This table records the density of states near the Fermi level and work function calculated for 17 films with (100) faces. SIESTA was used with LDA throughout. All crystals were taken in structures that had already been relaxed with PBEsol.

```
crystal         crystal structure                    film  DOS within 0.2 eV of the Fermi level (states/eV per atom)  work function (eV)
NbVO4(100)                P-42_1m                   9.4 Å                                                      0.486                 5.5
FeCo2Pd2(100)                C2/m                  10.9 Å                                                      1.087                 5.0
Pt2SiGe(100)               Pmn2_1                   7.3 Å                                                      0.401                 4.9
Ni4SiGe(100)               Pmn2_1                   3.7 Å                                                      0.977                 4.9
RhRu(100)                      C2                   5.7 Å                                                      1.331                 4.8
CoNiSi2(100)               Pmn2_1                   9.4 Å                                                      0.425                 4.8
NiGe(100)                    Pnma                   8.0 Å                                                      0.575                 4.7
NiPdSiGe(100)              Pmn2_1                   5.2 Å                                                      0.420                 4.6
VRh8(100)                       –  8 Å, Rh at the surface                                                      1.217                 4.6
AuSn2(100)                   Pbca                   3.5 Å                                                      0.479                 4.5
HfPtGe2(100)               Pmn2_1                   7.6 Å                                                      0.556                 4.5
TiGeSb(100)                P4/nmm                   3.7 Å                                                      0.894                 4.4
ZrNiSi2(100)               Pmn2_1                   3.9 Å                                                      0.445                 4.4
TaNb3V2C6(100)               C2/m                  13.8 Å                                                      0.461                 4.3
Ti2SiC(100)                  Imm2                   5.9 Å                                                      0.956                 4.1
BaPd2As2(100)              I4/mmm                   8.9 Å                                                      0.394                 3.7
Ta2W(100)                    Fmmm                   9.7 Å                                                      1.243                 3.6
```

The densities of states near the Fermi level did not follow the work functions in any clear way. The work function ranged from 3.6 eV for Ta2W(100) to 5.5 eV for NbVO4(100).